**Crystals that contain silicon: calculated formation energy and mean nearest-neighbour distance**

Using Quantum ESPRESSO, I obtained the formation energy and mean nearest-neighbour distance of 15 crystals that contain silicon at the PBE level. These calculated values are listed in the table. I obtained the mean atomic mass from the chemical formula alone, not from the calculations.

| crystal | structure | formation energy (eV/atom) | mean atomic mass (u) | mean nearest-neighbour distance (Å) |
|---|---|---|---|---|
| TaMoSi2Ge2 | Amm2 | -0.2628 | 80 | 2.69 |
| Ta5Si3 | P6_3/mcm | -0.5012 | 124 | 2.61 |
| Si2GeSn3 | Imm2 | 0.1321 | 81 | 2.60 |
| Mo5Si3 | I4/mcm | -0.3991 | 71 | 2.52 |
| SiGe3 | R3m | 0.0179 | 61 | 2.44 |
| PdPt2IrSi4 | Pm | -0.6689 | 100 | 2.43 |
| NiIr3Si8 | Pmmm | -0.4696 | 72 | 2.41 |
| Si5Ge | P3m1 | 0.0113 | 36 | 2.37 |
| CoNiSi | P3m1 | -0.4178 | 49 | 2.33 |
| Si5Ge5Sn2C2 | R3m | 0.3628 | 55 | 2.28 |
| Si8GeC | Imm2 | 0.1842 | 31 | 2.26 |
| Ti2SiC | P2_1/m | -0.7281 | 34 | 2.17 |
| HfSiC2 | P-4m2 | -0.0023 | 58 | 2.01 |
| Si7GeC6 | Imm2 | -0.0582 | 24 | 1.93 |
| ZrSiO4 | I4_1/a | -3.0524 | 31 | 1.75 |

I find the highest formation energy for Si5Ge5Sn2C2 (0.3628 eV/atom) and the lowest formation energy for ZrSiO4 (-3.0524 eV/atom). Across this set, the mean atomic mass does not follow the formation energy in any clear way. Averaged over the 7 crystals that contain germanium, the formation energy is 0.0553 eV/atom. For the other crystals the mean is -0.7799 eV/atom.

The present results do not establish that every crystal considered here can be synthesized. Some of them are known only from calculations.